**Computed volume per atom and formation energy for a set of crystals that contain lead**

The entries of the following table give the volume per atom and formation energy of 11 crystals that contain lead, as computed with PBEsol in VASP 6.6.1.

```
crystal               volume per atom (Å³)  formation energy (eV/atom)
ZnPb2H6 (I4/mmm)                     11.17                       0.344
CuPb2H6 (I4/mmm)                     10.50                       0.339
Si5Pb3 (P3m1)                        25.94                       0.305
Ge2SnPb (R3m)                        30.05                       0.164
CdPb2 (I4/mmm)                       27.29                       0.032
SnPb3 (C2/m)                         29.20                      -0.001
Zr5ZnPb3 (P6_3/mcm)                  21.42                      -0.411
Sn2Pb2TeSe3 (I4/mmm)                 28.81                      -0.419
Pb6Te3Se2S (Pmm2)                    30.51                      -0.432
Cd4PbS5 (I4/mmm)                     20.96                      -0.508
ZrHfTi2Pb4O12 (I4mm)                 13.40                      -2.514
```

Within this set, the volume per atom of a crystal gives little indication of its formation energy. The formation energy ranges from -2.514 eV/atom for ZrHfTi2Pb4O12 to 0.344 eV/atom for ZnPb2H6.